This table collects density, density of states near the Fermi level, formation energy and volume per atom for 14 crystals that contain tungsten, all obtained from r2SCAN calculations in the unnamed code.

```json
[
  {"crystal": "WMoC (P3m1)", "density (g/cm³)": 12.937, "DOS within 0.2 eV of the Fermi level (states/eV per atom)": 0.47, "formation energy (eV/atom)": -0.045, "volume per atom (Å³)": 12.5},
  {"crystal": "TaW (CsCl type)", "density (g/cm³)": 18.040, "DOS within 0.2 eV of the Fermi level (states/eV per atom)": 0.71, "formation energy (eV/atom)": -0.097, "volume per atom (Å³)": 16.8},
  {"crystal": "Nb5WMo4 (P4/mmm)", "density (g/cm³)": 10.258, "DOS within 0.2 eV of the Fermi level (states/eV per atom)": 0.63, "formation energy (eV/atom)": -0.115, "volume per atom (Å³)": 16.7},
  {"crystal": "Al6WMo (P4/mmm)", "density (g/cm³)": 6.144, "DOS within 0.2 eV of the Fermi level (states/eV per atom)": 0.68, "formation energy (eV/atom)": -0.206, "volume per atom (Å³)": 14.9},
  {"crystal": "Zr2Ta2ReW (C2/m)", "density (g/cm³)": 13.292, "DOS within 0.2 eV of the Fermi level (states/eV per atom)": 0.58, "formation energy (eV/atom)": -0.246, "volume per atom (Å³)": 19.0},
  {"crystal": "Ti2NbWSi4 (Pmm2)", "density (g/cm³)": 6.656, "DOS within 0.2 eV of the Fermi level (states/eV per atom)": 0.49, "formation energy (eV/atom)": -0.305, "volume per atom (Å³)": 15.1},
  {"crystal": "NbW2Si6 (C222)", "density (g/cm³)": 8.475, "DOS within 0.2 eV of the Fermi level (states/eV per atom)": 0.23, "formation energy (eV/atom)": -0.342, "volume per atom (Å³)": 13.7},
  {"crystal": "Pt2W (Immm)", "density (g/cm³)": 20.951, "DOS within 0.2 eV of the Fermi level (states/eV per atom)": 0.53, "formation energy (eV/atom)": -0.348, "volume per atom (Å³)": 15.2},
  {"crystal": "NbWC (Pmn2_1)", "density (g/cm³)": 12.178, "DOS within 0.2 eV of the Fermi level (states/eV per atom)": 0.43, "formation energy (eV/atom)": -0.376, "volume per atom (Å³)": 13.1},
  {"crystal": "ZrNbW2N2 (Amm2)", "density (g/cm³)": 11.860, "DOS within 0.2 eV of the Fermi level (states/eV per atom)": 0.57, "formation energy (eV/atom)": -0.608, "volume per atom (Å³)": 13.5},
  {"crystal": "TaW2CN2 (Cm)", "density (g/cm³)": 15.601, "DOS within 0.2 eV of the Fermi level (states/eV per atom)": 0.30, "formation energy (eV/atom)": -0.620, "volume per atom (Å³)": 10.4},
  {"crystal": "Zr2W3N5 (P-6m2)", "density (g/cm³)": 12.179, "DOS within 0.2 eV of the Fermi level (states/eV per atom)": 0.25, "formation energy (eV/atom)": -0.850, "volume per atom (Å³)": 11.0},
  {"crystal": "TiWN2 (R-3m)", "density (g/cm³)": 11.047, "DOS within 0.2 eV of the Fermi level (states/eV per atom)": 0.50, "formation energy (eV/atom)": -0.937, "volume per atom (Å³)": 9.8},
  {"crystal": "RbWO3 (cubic perovskite)", "density (g/cm³)": 8.433, "DOS within 0.2 eV of the Fermi level (states/eV per atom)": 0.21, "formation energy (eV/atom)": -2.219, "volume per atom (Å³)": 12.5}
]
```

Of all entries, Zr2Ta2ReW has the largest volume per atom (19.0 Å³). The smallest belongs to TiWN2 (9.8 Å³). As a rule, the volume per atom is larger for the crystals whose formation energy is higher. Compare WMoC and Pt2W. The formation energy is -0.045 eV/atom for WMoC and -0.348 eV/atom for Pt2W, and the volume per atom is 12.5 Å³ for WMoC and 15.2 Å³ for Pt2W. The crystal with the higher formation energy thus has the smaller volume per atom, against the tendency. The 4 crystals that contain nitrogen have a mean volume per atom of 11.2 Å³. The others average 14.9 Å³.